Table of band gap, electron affinity and ionisation energy for films with (10-10) faces

The table lists the band gap, electron affinity and ionisation energy of 11 films with (10-10) faces, which we calculate with HSE06@PBE in GPAW 26.7.0. These calculations start from structures that we relax beforehand with PBE.

| crystal | crystal structure | film | band gap (eV) | electron affinity (eV) | ionisation energy (eV) |
|---|---|---|---|---|---|
| Rb2SnF6(10-10) | P-3m1 | 5.4 Å | 7.56 | 1.4 | 8.996 |
| SiC(10-10) | wurtzite | 10.7 Å, H-capped | 3.74 | 1.8 | 5.527 |
| BN(10-10) | wurtzite | 19.9 Å | 5.27 | 2.0 | 7.256 |
| ZnS(10-10) | wurtzite | 6.7 Å | 3.46 | 3.4 | 6.855 |
| AlP(10-10) | wurtzite | 13.5 Å | 2.52 | 3.6 | 6.148 |
| GaAs(10-10) | wurtzite | 14.1 Å | 1.24 | 4.0 | 5.236 |
| InP(10-10) | wurtzite | 10.9 Å | 1.54 | 4.0 | 5.552 |
| CdTe(10-10) | wurtzite | 16.2 Å | 1.69 | 4.0 | 5.722 |
| BP(10-10) | wurtzite | 5.5 Å | 1.74 | 4.2 | 5.911 |
| SiO2(10-10) | P3_121 | 11.6 Å | 4.30 | 4.5 | 8.795 |
| KAlMo2O8(10-10) | P-3m1 | 4.9 Å | 1.99 | 5.5 | 7.436 |

Crystals with a higher ionisation energy mostly have a larger band gap as well. The tendency does not hold for BP(10-10) and SiC(10-10). Although BP(10-10) has the higher ionisation energy of the two, 5.911 eV against 5.527 eV, its band gap of 1.74 eV is smaller than the 3.74 eV of SiC(10-10). Averaged over the 3 crystals that contain phosphorus, the band gap is 1.93 eV, against 3.66 eV for the remaining crystals.